**Point defects in crystals that contain fluorine: gap between filled and empty levels and change in volume per atom**

Using PBEsol in Quantum ESPRESSO, the gap between filled and empty levels and change in volume per atom were calculated for 8 point defects in crystals that contain fluorine, and these values make up the table below.

| crystal | crystal structure | defect | gap between filled and empty levels (eV) | change in volume (%) |
|---|---|---|---|---|
| BaIF | P4/nmm | 12.5% O | 0.00 | 0.01 |
| SrZnNF | P4/nmm | 12.5% La | 0.00 | 0.54 |
| NaLi2F3 | P2_1/m | Mg-doped, cell of 24 atoms | 0.00 | 8.67 |
| Cs2ClF | R-3m | Sr-doped, −1.2% biaxial strain in the (0001) plane, cell of 28 atoms | 0.00 | -1.43 |
| SrCa3F8 | Pm-3m | 12.5% O | 0.17 | 0.88 |
| CsMnF3 | cubic perovskite | Cu-doped, cell of 30 atoms | 0.23 | -0.04 |
| SrCaF4 | R-3m | Ag-doped, −1.5% biaxial strain in the (0001) plane, cell of 24 atoms | 0.52 | 0.49 |
| PdF4 | I4_1md | Pt-doped, cell of 30 atoms | 0.64 | 0.36 |

In this table, the gap between filled and empty levels and the change in volume per atom do not seem to be related in any clear way.